In this section we compare 17 crystals that contain platinum. With SevenNet-0 in SevenNet, we calculate their formation energy and volume per atom, which the table lists. We obtain the mean atomic mass from the formula, not from the calculations.

\begin{tabular}{lrrrr}
\hline
crystal & structure & mean atomic mass (u) & formation energy (eV/atom) & volume per atom (Å³) \\
\hline
AlPtMo6 & P-4m2 & 99.72 & -0.262 & 15.6 \\
Fe2CoPtB2 & Cm & 64.55 & -0.245 & 10.0 \\
Fe2Co5Pt3 & P3m1 & 99.16 & 0.110 & 12.9 \\
Co2Ni3Pt3 & P4mm & 109.90 & 0.053 & 12.8 \\
ZnPt3O6 & Cmmm & 74.66 & -0.710 & 11.7 \\
CuPt & C2 & 129.31 & -0.149 & 14.0 \\
BePt2Si & Heusler & 106.81 & -0.547 & 13.0 \\
SrPt2 & cubic Laves & 159.26 & -0.863 & 20.5 \\
ZrHfPt6B & P4mm & 161.22 & -0.914 & 15.8 \\
NiPd2PtSi4 & Pm & 72.37 & -0.557 & 14.5 \\
TiPt2 & Cmmm & 146.01 & -0.914 & 15.7 \\
CoNi2PtSi4 & Pm & 60.47 & -0.564 & 12.8 \\
TiPt8 & I4/mmm & 178.72 & -0.428 & 15.5 \\
NiPtSiGe & Pmc2\_1 & 88.62 & -0.479 & 14.5 \\
Rb2PtF6 & P-3m1 & 53.33 & -2.121 & 17.8 \\
CaPt2 & cubic Laves & 143.41 & -0.941 & 19.2 \\
Pt8Si7Ge & Pm & 114.37 & -0.656 & 15.7 \\
\hline
\end{tabular}

At 20.5 Å³, the volume per atom of SrPt2 is the largest volume per atom in the table. The smallest volume per atom belongs to Fe2CoPtB2, with 10.0 Å³. The volume per atom and the formation energy mostly move in opposite directions: a larger volume per atom usually comes with a lower formation energy. Compared with ZnPt3O6, AlPtMo6 goes against the trend. It has a larger volume per atom, 15.6 Å³ instead of 11.7 Å³, and still its formation energy of -0.262 eV/atom is higher than the -0.710 eV/atom of ZnPt3O6. Whether all of these crystals can be made is a question these calculations do not answer, and some of them exist only on paper.